Point defects in crystals that contain selenium: distance to the site's neighbours and change in volume per atom

Each row is one of 10 point defects in crystals that contain selenium. The distance to the site's neighbours and change in volume per atom come from calculations with r2SCAN. The program was the unnamed code.

```
crystal       crystal structure                      defect  mean distance to neighbours (Å)  change in volume (%)
MoSeO                     P2_13                      25% In                             2.46                   7.3
MnZn4Se5                    R3m  In-doped, cell of 30 atoms                             2.72                   2.6
Zn4Hg3Te5Se2                R3m  Al-doped, cell of 42 atoms                             2.67                   1.4
Zn3Cd2SeS4                  R3m                    6.25% As                             2.52                   0.5
CdHg2Se2S                Cmc2_1  As-doped, cell of 36 atoms                             2.57                   0.4
Mg2CdSe3                     Cc                    5.56% As                             2.63                   0.3
HfGeSe                   P4/nmm  Cl-doped, cell of 48 atoms                             2.88                   0.0
CdSe                   wurtzite                    5.56% Ti                             2.57                  -0.2
Mg2Cd2Te3Se                  C2                    16.7% Sb                             2.80                  -0.2
MgSe                   wurtzite                     4.17% S                             2.48                  -0.6
```

Of all the crystals here, MoSeO with 25% In has the largest change in volume per atom: 7.3 %. At the other end sits MgSe with 4.17% S, with -0.6 %. Sorting by distance to the site's neighbours does not sort by change in volume per atom. In this set they seem unrelated.